### Results for crystals of three elements: minimum direct gaps

Listed here are minimum direct gaps for 11 crystals of three elements. The values were obtained from calculations with HSE03 in VASP. The crystal structures had been relaxed beforehand with r2SCAN+rVV10. Unlike the other columns, the mean atomic mass follows from the formula alone.

```
crystal   structure  minimum direct gap (eV)  mean atomic mass (u)
Pb2SeS         Amm2                    1.332                 131.4
WTeSe        P6_3mc                    1.555                 130.1
HfTeSe       P6_3mc                    1.038                 128.4
GeBi2Se4        R3m                    0.432                 115.2
ScInTe3      Cmc2_1                    1.091                 108.5
MoTeSe       P6_3mc                    1.485                 100.8
Ge4Te3Se     Pmc2_1                    0.703                  94.0
CdPbO2       P4/nmm                    2.287                  87.9
Cd2SeS         Amm2                    1.387                  84.0
Zn2SeS         Amm2                    2.330                  60.4
In2Ge2S5      P-3m1                    1.079                  59.5
```

Of the listed crystals, Zn2SeS has the largest minimum direct gap, at 2.330 eV, and GeBi2Se4 the smallest, at 0.432 eV. The mean atomic mass and the minimum direct gap do not appear to be related in any clear way here.

Although the mean atomic mass is almost equal for Zn2SeS (60.4 u) and In2Ge2S5 (59.5 u), the minimum direct gap differs clearly, at 2.330 eV against 1.079 eV. A mean minimum direct gap of 0.738 eV is found for the 3 crystals that contain germanium. For the others, the mean is 1.563 eV.